Here we have 17 point defects in crystals that contain yttrium. Their outward shift of the neighbours and defect formation energy were computed with PBEsol, using VASP 6.6.1.

```
crystal,crystal structure,defect,mean outward shift of neighbours (Å),defect formation energy (eV)
LaYSc2O6,R3,"Sc vacancy (site 1 of 2), cell of 29 atoms",0.246,11.193
YAl8Cu4,I4/mmm,"Cu vacancy, cell of 25 atoms",-0.036,1.006
Y3TlC,Pm-3m,"Y-on-Tl antisite, cell of 40 atoms",0.057,3.428
YInN2,R-3m,"Y vacancy, cell of 27 atoms",0.160,8.625
Y2Sc2InN5,C2/m,"N vacancy (next to 2 Sc and 4 Y), cell of 29 atoms",0.076,3.823
YSc3O6,R3,"Y vacancy, cell of 39 atoms",0.283,12.511
Y2CuAuSb4,P-4m2,"Cu-on-Y antisite, cell of 32 atoms",-0.006,3.905
YH2Cl,P6/mmm,"Cl vacancy, cell of 31 atoms",0.081,4.061
SrYPb6,Fm-3m,"Sr-on-Pb antisite, cell of 32 atoms",0.065,-0.180
YScN2,P4/mmm,"Sc-on-Y antisite, cell of 32 atoms",-0.058,-0.523
YHg,CsCl type,"Hg vacancy, cell of 31 atoms",-0.048,0.628
YSc2AlN4,R3m,"Sc vacancy (site 2 of 2), cell of 31 atoms",0.112,9.655
YSc2In3N6,P3m1,"Sc vacancy (site 1 of 2), cell of 35 atoms",0.166,9.447
YSc3InN5,Cm,"Sc vacancy (site 1 of 3), cell of 29 atoms",0.183,9.426
CsYCdSe3,Cmcm,"Se vacancy (4-fold site), cell of 35 atoms",-0.228,2.376
YRu3B2,P6/mmm,"Y vacancy, cell of 35 atoms",-0.012,4.463
YScAl2N4,R-3m,"Al vacancy, cell of 31 atoms",0.125,8.160
```

The highest defect formation energy in the table belongs to the Y vacancy in YSc3O6 (12.511 eV), the lowest to the Sc-on-Y antisite in YScN2 (-0.523 eV). On the whole, the outward shift of the neighbours follows the defect formation energy: a crystal with a higher defect formation energy usually has a larger outward shift of the neighbours.

Look at the Se vacancy in CsYCdSe3 and the Sr-on-Pb antisite in SrYPb6 to see that the rule is not strict: the Se vacancy in CsYCdSe3 has a higher defect formation energy (2.376 eV against -0.180 eV), but a smaller outward shift of the neighbours (-0.228 Å against 0.065 Å). Likewise, when we compare the Y vacancy in YRu3B2 with the N vacancy in Y2Sc2InN5, we see a higher defect formation energy for the Y vacancy in YRu3B2 (4.463 eV vs. 3.823 eV) together with a smaller outward shift of the neighbours (-0.012 Å vs. 0.076 Å). A mean defect formation energy of 7.962 eV holds for the 8 crystals that contain scandium, while the rest average 3.146 eV. Defect energies here are for neutral defects, with atoms taken from or given to the pure elements.